The gap between filled and empty levels and maximum atomic spin moment of point defects in crystals that contain tellurium

For this report I calculated the gap between filled and empty levels and maximum atomic spin moment of 7 point defects in crystals that contain tellurium, using LDA in GPAW, and the results are gathered in the table below. Before these calculations, the structures were relaxed using a different method, r2SCAN.

| crystal | crystal structure | defect | gap between filled and empty levels (eV) | max. spin moment of an atom (μB) |
|---|---|---|---|---|
| MgMnTeO6 | P312 | Te interstitial, cell of 28 atoms | 0.00 | 2.365 |
| Sr3Te2Se | P-6m2 | Se vacancy, cell of 23 atoms | 0.04 | 0.000 |
| CdTe | zinc blende | 12.5% Nb | 0.00 | 1.604 |
| MgTe | wurtzite | Ge-doped, cell of 36 atoms | 0.00 | 0.289 |
| ZnTe | zinc blende | Co-doped, cell of 54 atoms | 0.40 | 2.032 |
| Mg3TeSeS | Imm2 | As-doped, cell of 30 atoms | 0.13 | 0.240 |
| BeTeO4 | I-4 | Au-doped, cell of 30 atoms | 0.27 | 0.448 |

For the 3 crystals that contain magnesium, the average gap between filled and empty levels comes to 0.04 eV, against 0.18 eV for the remaining crystals. Knowing the maximum atomic spin moment of a crystal in this table does not say much about its gap between filled and empty levels.